# Results for crystals that contain hafnium, band gaps

Below you'll find band gaps of 11 crystals that contain hafnium, as calculated with PW91 in VASP. All calculations start from structures already relaxed with PBEsol. Keep in mind that the mean atomic mass is simply worked out from the formula.

```
crystal        structure  mean atomic mass (u)  band gap (eV)
HfPtGe2           Pmn2_1                   130           0.00
ZrHfCN               R3m                    74           0.00
HfTaW2O8            P2/m                    71           0.00
HfWO4                 Pc                    71           0.00
Hf3SnO8             Amm2                    65           3.05
Hf4SiGeSn2O16      P-4m2                    55           3.28
HfTi3Si4          Pmc2_1                    54           0.00
HfAl2PbO6            R32                    54           2.34
HfTiO4              C2/m                    48           2.74
HfTiO4             I-4m2                    48           2.23
HfSi2GeO8           P2_1                    36           4.76
```

In general, a larger band gap goes with a lower mean atomic mass in this table. Hf4SiGeSn2O16 goes against this: its band gap is larger than that of HfTiO4 (I-4m2) (3.28 eV against 2.23 eV), yet its mean atomic mass is higher, 55 u against 48 u. Splitting the table, the 8 crystals that contain oxygen average 2.30 eV in band gap, and the others 0.00 eV.